### Volume per atom, minimum direct gap, effective electron mass and effective hole mass for a set of crystals of three elements

For 12 crystals of three elements I computed volume per atom, minimum direct gap, effective electron mass and effective hole mass at the r2SCAN level in VASP. The table gives the values.

| crystal | volume per atom (Å³) | minimum direct gap (eV) | electron mass (mₑ) | hole mass (mₑ) |
|---|---|---|---|---|
| AlGa3Sb4 (Cm) | 29.04 | 0.441 | 0.1 | 0.102 |
| Cd3Te2Se (Imm2) | 33.02 | 0.982 | 0.1 | 0.216 |
| AlBAs2 (I2_12_12_1) | 17.98 | 1.204 | 0.3 | 0.284 |
| GaAl3As4 (Cm) | 22.85 | 1.480 | 0.2 | 0.275 |
| Zn4Te3Se (P-43m) | 27.06 | 1.574 | 0.1 | 0.234 |
| In2CdS4 (I-4) | 26.17 | 2.020 | 0.2 | 0.503 |
| Zr3Si3N8 (P31c) | 13.52 | 2.599 | 1.7 | 1.151 |
| Ca3SeS2 (P-6m2) | 24.39 | 3.006 | 0.6 | 0.740 |
| Sc2ZnO4 (R3m) | 12.32 | 3.541 | 0.8 | 1.113 |
| Hf3N2O3 (Cmcm) | 13.79 | 3.939 | 1.3 | 0.989 |
| Sr2CaO3 (P-3m1) | 16.11 | 3.996 | 0.5 | 0.884 |
| AlGaO3 (R32) | 9.10 | 5.058 | 0.3 | 1.518 |

Of all the crystals, Cd3Te2Se has the largest volume per atom, at 33.02 Å³, and AlGaO3 has the smallest, at 9.10 Å³. As a rule, the effective hole mass is smaller where the volume per atom is larger, though not in every case. This does not hold for In2CdS4 and GaAl3As4. Although In2CdS4 has the larger volume per atom (26.17 Å³ against 22.85 Å³), its effective hole mass of 0.503 mₑ is larger than that of GaAl3As4, 0.275 mₑ. Among the entries, 4 crystals contain oxygen. Their mean volume per atom comes to 12.83 Å³, while the remaining crystals give 24.25 Å³.